Here you will find 6 crystals with the zinc-blende structure, each with its Poisson's ratio, transverse speed of sound and density of states near the Fermi level. None of these values are measured. They come from r2SCAN calculations run in the unnamed code.

```json
[
  {"crystal": "NbC", "Poisson's ratio": 0.3404, "transverse speed of sound (km/s)": 3.53, "DOS within 0.2 eV of the Fermi level (states/eV per atom)": 0.432},
  {"crystal": "CuS", "Poisson's ratio": 0.4101, "transverse speed of sound (km/s)": 1.97, "DOS within 0.2 eV of the Fermi level (states/eV per atom)": 0.800},
  {"crystal": "CuSe", "Poisson's ratio": 0.4269, "transverse speed of sound (km/s)": 1.43, "DOS within 0.2 eV of the Fermi level (states/eV per atom)": 0.793},
  {"crystal": "GeSn", "Poisson's ratio": 0.2315, "transverse speed of sound (km/s)": 2.55, "DOS within 0.2 eV of the Fermi level (states/eV per atom)": 0.015},
  {"crystal": "CuTe", "Poisson's ratio": 0.4369, "transverse speed of sound (km/s)": 1.13, "DOS within 0.2 eV of the Fermi level (states/eV per atom)": 0.735},
  {"crystal": "TaC", "Poisson's ratio": 0.3300, "transverse speed of sound (km/s)": 2.81, "DOS within 0.2 eV of the Fermi level (states/eV per atom)": 0.320}
]
```

As a rule, the density of states near the Fermi level is higher where the Poisson's ratio is higher. This is a tendency, not a strict law. CuTe and CuS are an example where the tendency fails: the Poisson's ratio of CuTe is higher (0.4369 against 0.4101), and still its density of states near the Fermi level, 0.735 states/eV per atom, is lower than the 0.800 states/eV per atom found for CuS.